The table below summarises the surface energy, electron affinity, minimum direct gap and ionisation energy of 6 films with (110) faces that contain chlorine. All values were obtained from PBE calculations performed in CP2K.

```
crystal,crystal structure,film,surface energy (J/m²),electron affinity (eV),minimum direct gap (eV),ionisation energy (eV)
RbKCl2(110),P4/mmm,13.1 Å,0.1,1.29,4.76,6.0
KCl(110),CsCl type,8.1 Å,0.2,1.41,4.11,5.5
CsTlBrCl(110),P4mm,13.7 Å,0.1,1.88,3.31,5.2
Cs2PbCl6(110),Fm-3m,7.7 Å,0.1,5.80,1.44,7.2
CuCl(110),zinc blende,3.8 Å,0.0,3.40,1.41,4.8
AgCl(110),rock salt,11.9 Å,0.3,4.69,1.06,5.8
```

A larger minimum direct gap is, for the most part, accompanied by a smaller electron affinity. Comparing Cs2PbCl6(110) with CuCl(110) illustrates a departure from the trend. With a minimum direct gap of 1.44 eV against 1.41 eV, Cs2PbCl6(110) might be expected to follow the pattern, yet its electron affinity of 5.80 eV is larger than the 3.40 eV found for CuCl(110). The largest minimum direct gap in the table belongs to RbKCl2(110) (4.76 eV), and the smallest to AgCl(110) (1.06 eV).